**Calculated values of mean nearest-neighbour distance, effective electron mass and effective hole mass for sheets that contain tin**

Calculations with LDA in GPAW were carried out for 10 sheets that contain tin. The resulting mean nearest-neighbour distance, effective electron mass and effective hole mass are summarized in the table.

| crystal | form | mean nearest-neighbour distance (Å) | electron mass (mₑ) | hole mass (mₑ) |
|---|---|---|---|---|
| SnBi2Te4 | single layer | 3.050 | 0.1 | 0.2 |
| SnBiSbTe4 | single layer | 3.028 | 0.1 | 0.1 |
| ScSnSbTe4 | single layer | 2.940 | 0.2 | 0.1 |
| Sn2TeSe | single layer | 2.770 | 0.1 | 0.1 |
| SnSe | single layer | 2.673 | 0.1 | 0.1 |
| Sn2Se3S | single layer | 2.624 | 0.3 | 0.4 |
| CdSnSe2 | single layer | 2.598 | 0.3 | 0.6 |
| SnS2 | 2 layers | 2.552 | 0.4 | 0.4 |
| SnS | single layer | 2.540 | 1.0 | 0.1 |
| MnSnP2Se6 | single layer | 2.322 | 1.1 | 0.7 |

Values of the mean nearest-neighbour distance range from 2.322 Å for MnSnP2Se6 to 3.050 Å for SnBi2Te4. An inverse relation between effective electron mass and mean nearest-neighbour distance is seen: the crystals with a larger effective electron mass mostly show a smaller mean nearest-neighbour distance. One deviation is seen for ScSnSbTe4 compared with SnSe: the effective electron mass is larger for ScSnSbTe4 (0.2 mₑ) than for SnSe (0.1 mₑ), whereas the mean nearest-neighbour distance of ScSnSbTe4 (2.940 Å) is larger than that of SnSe (2.673 Å).